For this part of the report, 10 crystals that contain chromium were calculated with PBE+U in VASP 6.6.1, and their formation energy, volume per atom and maximum atomic spin moment are given in the table.

| crystal | formation energy (eV/atom) | volume per atom (Å³) | max. spin moment of an atom (μB) |
|---|---|---|---|
| CrFe5O8 (P2/m) | -1.676 | 11.1 | 4.2 |
| Mg4CrInO7 (P6_3/mmc) | -2.632 | 12.2 | 3.0 |
| CrFeAsO5 (C2/c) | -1.883 | 12.3 | 3.8 |
| NaCr2Cu3F12 (Cmmm) | -2.433 | 12.8 | 2.9 |
| Nb2CrO7 (Cm) | -2.695 | 13.7 | 2.8 |
| Rb2CrCo3F12 (C2/m) | -2.688 | 15.7 | 3.2 |
| Cr2In6PtO8 (R-3m) | -1.632 | 15.8 | 2.9 |
| Na4CrF7 (F-43m) | -2.921 | 17.3 | 2.9 |
| EuCrSi3 (P6_3mc) | -0.319 | 17.3 | 6.7 |
| Eu2CrC2 (Pnma) | 0.216 | 19.5 | 6.7 |

Crystals with a higher formation energy tended to have a larger maximum atomic spin moment as well. An exception to this was Cr2In6PtO8: its formation energy (-1.632 eV/atom) was higher than that of Rb2CrCo3F12 (-2.688 eV/atom), but its maximum atomic spin moment (2.9 μB) was smaller than that of Rb2CrCo3F12 (3.2 μB).